# A table of maximum atomic spin moment, band gap and formation energy for crystals that contain strontium

For each of 10 crystals that contain strontium, the table shows the maximum atomic spin moment, band gap and formation energy. These are calculated values (PBEsol, Quantum ESPRESSO 7.5).

| crystal | structure | max. spin moment of an atom (μB) | band gap (eV) | formation energy (eV/atom) |
|---|---|---|---|---|
| Sr4Fe3MoO12 | P4/mmm | 3.0 | 0.0 | −2.28 |
| SrFePt | Imma | 2.7 | 0.0 | −0.25 |
| Sr2ScRuO6 | Fm-3m | 1.2 | 0.0 | −2.58 |
| Sr2ZrRuO6 | C2/m | 1.1 | 0.0 | −2.66 |
| Sr2HgOsO6 | Fm-3m | 0.8 | 0.0 | −1.61 |
| SrRu2PbO6 | I-42m | 0.8 | 0.0 | −1.46 |
| Sr2TaRuO6 | P4/mmm | 0.6 | 0.0 | −2.54 |
| SrCaRu2O6 | Amm2 | 0.1 | 0.0 | −1.88 |
| Sr2RuSnO6 | P4/mmm | 0.0 | 0.0 | −2.05 |
| Sr2TiMoO6 | I4/m | 0.0 | 0.0 | −2.90 |

The highest formation energy belongs to SrFePt (−0.25 eV/atom), the lowest formation energy to Sr2TiMoO6 (−2.90 eV/atom). The maximum atomic spin moment and the formation energy show no clear relation in this table.